The density and volume per atom in this table belong to 9 crystals of space group Pm-3m and result from calculations with PBE+D3(BJ) in VASP 6.6.1. The mean atomic mass is not a result of the calculations. It follows directly from the formula.

| crystal | density (g/cm³) | volume per atom (Å³) | mean atomic mass (u) |
|---|---|---|---|
| Au | 16.4 | 19.98 | 197.0 |
| Sb | 7.0 | 28.69 | 121.8 |
| As | 6.4 | 19.45 | 74.9 |
| Ga | 6.1 | 19.05 | 69.7 |
| Sr3SnO | 4.9 | 26.77 | 79.5 |
| Si | 3.0 | 15.62 | 28.1 |
| C4N | 2.8 | 7.25 | 12.4 |
| B | 2.7 | 6.56 | 10.8 |
| Ca | 1.7 | 40.17 | 40.1 |

Au has the highest density in the table, 16.4 g/cm³, and Ca has the lowest, 1.7 g/cm³. You can see a tendency for the mean atomic mass to be higher where the density is higher. Compare C4N and Ca: the density is 2.8 g/cm³ for C4N and 1.7 g/cm³ for Ca, while the mean atomic mass is 12.4 u and 40.1 u. So C4N has the higher density but a lower mean atomic mass. Although the atoms of Ca are heavier, it is the less dense of the two, because they take up more room: 40.17 Å³ per atom against 7.25 Å³ for C4N.